This brief collects calculated values of gap between filled and empty levels, maximum shift of a host atom, defect formation energy and outward shift of the neighbours for 6 point defects in crystals that contain gallium. All calculations were done with PBE in the unnamed code.

| crystal | crystal structure | defect | gap between filled and empty levels (eV) | max. shift of a host atom (Å) | defect formation energy (eV) | mean outward shift of neighbours (Å) |
|---|---|---|---|---|---|---|
| Ga4In3As2P5 | Cm | As-on-Ga antisite (site 2 of 4), cell of 28 atoms | 0.04 | 0.158 | 2.044 | 0.1 |
| GaAlP2 | R3m | Ga-on-Al antisite, cell of 28 atoms | 0.74 | 0.024 | 0.134 | 0.0 |
| AlGa5As6 | R3 | Al-on-As antisite (site 3 of 4), cell of 48 atoms | 0.00 | 0.082 | 2.745 | 0.0 |
| Ga3InO6 | Cm | In-on-Ga antisite (site 2 of 3), cell of 30 atoms | 1.64 | 0.175 | 1.383 | 0.2 |
| Ga3AsP2 | Cm | P-on-As antisite (site 2 of 2), cell of 36 atoms | 1.07 | 0.072 | −0.175 | −0.1 |
| Ga2AsP | Cm | As vacancy (site 2 of 2), cell of 31 atoms | 0.00 | 0.550 | 3.213 | −0.2 |

As a rule, the gap between filled and empty levels is smaller where the defect formation energy is higher, though the trend is not strict. One exception is the In-on-Ga antisite in Ga3InO6. Its defect formation energy of 1.383 eV is higher than the 0.134 eV of the Ga-on-Al antisite in GaAlP2, but its gap between filled and empty levels, 1.64 eV, is larger than that of the Ga-on-Al antisite in GaAlP2, 0.74 eV. Of all entries, the P-on-As antisite in Ga3AsP2 shows the lowest defect formation energy, −0.175 eV, while the As vacancy in Ga2AsP shows the highest, 3.213 eV. All defects are taken as neutral. Their energies refer to atoms exchanged with the pure elements.